# Minimum direct gaps, crystals that contain cadmium

Calculated with revTPSS in VASP 6.6.1: minimum direct gaps for 10 crystals that contain cadmium. Relaxation of the structures was done earlier, with r2SCAN. The mean atomic mass is fixed by the formula and is not a result of the runs.

| crystal | structure | mean atomic mass (u) | minimum direct gap (eV) |
|---|---|---|---|
| Cd4Hg2Te4SeS | C2 | 122.7 | 0.238 |
| CdSnTeSe | Ima2 | 109.4 | 0.339 |
| Cd2TeSe | I-42d | 107.8 | 0.757 |
| MgCd2Te3 | Imm2 | 105.3 | 1.457 |
| ZnCdTeSe | R3m | 96.1 | 0.887 |
| Cd3Se2S | Cmc2_1 | 87.9 | 0.970 |
| BaCd2P2 | P-3m1 | 84.8 | 0.808 |
| Cd4CCl4 | I4/mmm | 67.1 | 0.994 |
| CdSnO3 | Pnma | 55.8 | 0.973 |
| ZnCdSn2O6 | R3 | 51.1 | 1.079 |

Minimum direct gap spans from 0.238 eV for Cd4Hg2Te4SeS to 1.457 eV for MgCd2Te3. A larger minimum direct gap generally goes with a lower mean atomic mass here, though not in every case. Compare MgCd2Te3 and BaCd2P2. MgCd2Te3 has a larger minimum direct gap (1.457 eV vs 0.808 eV), but its mean atomic mass is higher: 105.3 u vs 84.8 u.